Here we collect calculated values of the minimum direct gap and ionisation energy for 7 films that contain oxygen. Every value comes from PBEsol+U calculations run in VASP. We take the structures as relaxed with PBE, a separate method from the one behind the tabulated values.

```json
[
  {"crystal": "TiWO4(001)", "crystal structure": "P2_1/c", "film": "9.9 Å", "minimum direct gap (eV)": 0.604, "ionisation energy (eV)": 4.961},
  {"crystal": "MgZnO2(110)", "crystal structure": "P4/mmm", "film": "6.4 Å", "minimum direct gap (eV)": 2.491, "ionisation energy (eV)": 5.168},
  {"crystal": "TiO2(001)", "crystal structure": "I4_1/amd", "film": "12.1 Å", "minimum direct gap (eV)": 2.052, "ionisation energy (eV)": 6.162},
  {"crystal": "ZnSn2O5(001)", "crystal structure": "Cmcm", "film": "15.6 Å", "minimum direct gap (eV)": 0.805, "ionisation energy (eV)": 6.601},
  {"crystal": "TiSnO4(100)", "crystal structure": "I-4m2", "film": "7.8 Å", "minimum direct gap (eV)": 2.929, "ionisation energy (eV)": 7.105},
  {"crystal": "TiSiO4(010)", "crystal structure": "Cmmm", "film": "12.7 Å", "minimum direct gap (eV)": 1.586, "ionisation energy (eV)": 7.650},
  {"crystal": "VAlO4(100)", "crystal structure": "I-4m2", "film": "7.4 Å", "minimum direct gap (eV)": 1.745, "ionisation energy (eV)": 7.962}
]
```

The highest ionisation energy in the table belongs to VAlO4(100), at 7.962 eV, and the lowest to TiWO4(001), at 4.961 eV. Across the table, the minimum direct gap does not follow the ionisation energy in any clear way.